The following table holds calculated mean nearest-neighbour distance and formation energy for 10 crystals that contain zirconium. The calculations used PBE and were run in the unnamed plane-wave code. The mean atomic mass is not a result of the calculations but follows directly from the formula.

| crystal | structure | mean nearest-neighbour distance (Å) | formation energy (eV/atom) | mean atomic mass (u) |
|---|---|---|---|---|
| ZrCo6Ge6 | P6/mmm | 2.4554 | -0.3218 | 67.74 |
| Zr2CuPt | P4/mmm | 2.8617 | -0.5537 | 110.27 |
| Zr2SnC | P6_3/mmc | 2.5145 | -0.8442 | 78.29 |
| Zr3HfSi3Ge | Pm | 2.6278 | -0.8738 | 76.13 |
| ZrHf6TiN8 | Cm | 2.2497 | -1.6221 | 82.63 |
| Sr2ZrSnO6 | Fm-3m | 2.2348 | -2.7226 | 48.12 |
| ZrTiO4 | P-4m2 | 1.9880 | -3.0932 | 33.85 |
| Zr2TiO6 | P-3m1 | 2.1266 | -3.1307 | 36.26 |
| Sr2ZrHfO6 | P4/mmm | 2.2500 | -3.2660 | 54.09 |
| BaSrZrHfO6 | F-43m | 2.2652 | -3.2828 | 59.07 |

The mean atomic mass and the mean nearest-neighbour distance mostly rise together: crystals with a higher mean atomic mass usually show a larger mean nearest-neighbour distance. Compare ZrHf6TiN8 and ZrCo6Ge6: the first has the higher mean atomic mass, 82.63 u against 67.74 u, but its mean nearest-neighbour distance is smaller, 2.2497 Å against 2.4554 Å. With 2.8617 Å, Zr2CuPt has the largest mean nearest-neighbour distance of all, while the mean nearest-neighbour distance of ZrTiO4, 1.9880 Å, is the smallest in the table.